I calculated the minimum direct gaps of 10 crystals that contain titanium with PBE, using CP2K, and collected the results in the table below. Unlike the other columns, the mean atomic mass needs no calculation beyond the formula.

```
crystal	minimum direct gap (eV)	mean atomic mass (u)
HfTiNi2Sn2 (Pmn2_1)	0.4	97
HfTiInCuO6 (R3)	1.1	50
TiCd2O4 (Pbam)	1.4	48
TiSO5 (Pnma)	2.0	23
SrTiAl2O6 (Imm2)	2.1	29
BaTiO3 (C222_1)	2.2	47
SrTi2SnO6 (Amm2)	2.3	40
SrCaHfTiO6 (F-43m)	2.5	45
TiSi2O6 (C222)	4.1	22
TiSi3O8 (P3)	4.3	22
```

The mean atomic mass and the minimum direct gap tend to run against each other: where the mean atomic mass is higher, the minimum direct gap is mostly smaller. This does not hold for SrCaHfTiO6 and TiSO5: SrCaHfTiO6 has the higher mean atomic mass of the two, 45 u against 23 u, and still the larger minimum direct gap, 2.5 eV against 2.0 eV. For the 3 crystals that contain hafnium, the minimum direct gap averages 1.3 eV, against 2.6 eV for the remaining ones.